**Calculated mean nearest-neighbour distance, density and formation energy for crystals that contain rhodium**

For 9 crystals that contain rhodium I give here the mean nearest-neighbour distance, density and formation energy. The values come from my own calculations with rev-vdW-DF2, run in VASP 6.6.1.

```
crystal,mean nearest-neighbour distance (Å),density (g/cm³),formation energy (eV/atom)
Au2Rh2SeC (P4mm),2.245,11.546,0.660
RhW (CsCl type),2.699,15.728,0.384
YRh (CsCl type),2.949,8.069,-0.859
InRh (CsCl type),2.785,10.875,-0.383
Cu2AgRh (Heusler),2.605,10.308,0.125
Ta2Al3Rh (P6_3/mmc),2.617,9.891,-0.544
CoRh (WC type),2.578,10.731,0.067
Au2Rh2TeC (P4mm),2.317,11.556,0.646
RhAsSe3 (C2/m),2.490,6.099,-0.274
```

The highest density in the table belongs to RhW (15.728 g/cm³), the lowest to RhAsSe3 (6.099 g/cm³). A higher formation energy mostly goes with a higher density in this table. The density of Au2Rh2SeC is lower than that of RhW (11.546 g/cm³ against 15.728 g/cm³), even though Au2Rh2SeC has the higher formation energy (0.660 eV/atom against 0.384 eV/atom). Another case that does not fit is Cu2AgRh compared with InRh. With 0.125 eV/atom against -0.383 eV/atom, Cu2AgRh has the higher formation energy, and still its density of 10.308 g/cm³ is lower than the 10.875 g/cm³ I obtain for InRh.